# Computed surface energy relative to the bulk and H2 and minimum direct gap for a set of films that contain silicon

Using VASP 6.6.1 at the PBE level, the surface energy relative to the bulk and H2 and minimum direct gap were computed for 8 films that contain silicon, and the table below reports them.

| crystal | crystal structure | film | surface energy against bulk and H2 (J/m²) | minimum direct gap (eV) |
|---|---|---|---|---|
| SiC(110) | zinc blende | 18.6 Å, H-capped | −0.068 | 1.6 |
| Si2Sn(110) | Imma | 9.7 Å, H-capped | 0.130 | 1.5 |
| Si3Ge(100) | P2/m | 6.4 Å, H-capped | 0.172 | 1.4 |
| Si3GeSn2(010) | Cm | 4.1 Å, H-capped | 0.200 | 1.8 |
| SiGe(100) | Pmma | 9.9 Å, H-capped | 0.213 | 1.2 |
| Si4Ge(100) | C2/m | 11.3 Å, H-capped | 0.259 | 1.2 |
| SiGe3Sn2(010) | Cm | 8.5 Å, H-capped | 0.330 | 1.1 |
| SiSn(0001) | P-6m2 | 14.1 Å, H-capped | 0.410 | 0.2 |

In general, a higher surface energy relative to the bulk and H2 goes along with a smaller minimum direct gap in these crystals, with some exceptions. A counterexample appears with Si3GeSn2(010) and Si2Sn(110): with 0.200 J/m² against 0.130 J/m², Si3GeSn2(010) has the higher surface energy relative to the bulk and H2, and still its minimum direct gap is larger, at 1.8 eV compared with 1.5 eV.